Distance to the site's neighbours and change in volume per atom: values for point defects in crystals that contain zinc

The table below gives the distance to the site's neighbours and change in volume per atom of 11 point defects in crystals that contain zinc, all calculated with PBEsol in the unnamed plane-wave code.

```json
[
  {"crystal": "ZnHg2Te3", "crystal structure": "Cm", "defect": "As-doped, cell of 24 atoms", "mean distance to neighbours (Å)": 2.5244, "change in volume (%)": -2.48},
  {"crystal": "Zn2Sn2Sb3As", "crystal structure": "C2", "defect": "In-doped, cell of 32 atoms", "mean distance to neighbours (Å)": 2.7613, "change in volume (%)": -0.54},
  {"crystal": "Ba2ZnAsN", "crystal structure": "P2_1/m", "defect": "Cu-doped, cell of 40 atoms", "mean distance to neighbours (Å)": 1.8747, "change in volume (%)": -0.32},
  {"crystal": "CaZnNiP2", "crystal structure": "I-4m2", "defect": "Fe-doped, cell of 25 atoms", "mean distance to neighbours (Å)": 2.2783, "change in volume (%)": 0.03},
  {"crystal": "La2Zn2SbAsO2", "crystal structure": "P4mm", "defect": "6.25% Ga", "mean distance to neighbours (Å)": 2.8150, "change in volume (%)": 0.29},
  {"crystal": "MgZnGe2O6", "crystal structure": "R3", "defect": "N-doped, cell of 40 atoms", "mean distance to neighbours (Å)": 1.9730, "change in volume (%)": 0.46},
  {"crystal": "ZnS", "crystal structure": "zinc blende", "defect": "Se-doped, cell of 32 atoms", "mean distance to neighbours (Å)": 2.4142, "change in volume (%)": 0.96},
  {"crystal": "ZnNi3O4", "crystal structure": "R-3m", "defect": "Ga-doped, cell of 32 atoms", "mean distance to neighbours (Å)": 2.0160, "change in volume (%)": 1.10},
  {"crystal": "LiZn3CdPt3", "crystal structure": "P-4m2", "defect": "Na-doped, cell of 32 atoms", "mean distance to neighbours (Å)": 2.7615, "change in volume (%)": 1.21},
  {"crystal": "Zn2SeS", "crystal structure": "P3m1", "defect": "Cd-doped, cell of 36 atoms", "mean distance to neighbours (Å)": 2.5342, "change in volume (%)": 1.39},
  {"crystal": "MgZn2O3", "crystal structure": "Cm", "defect": "12.5% In", "mean distance to neighbours (Å)": 2.1033, "change in volume (%)": 3.63}
]
```

In this table the largest distance to the site's neighbours belongs to La2Zn2SbAsO2 with 6.25% Ga (2.8150 Å) and the smallest to Cu-doped Ba2ZnAsN (1.8747 Å). No consistent connection between the change in volume per atom and the distance to the site's neighbours can be seen among these crystals.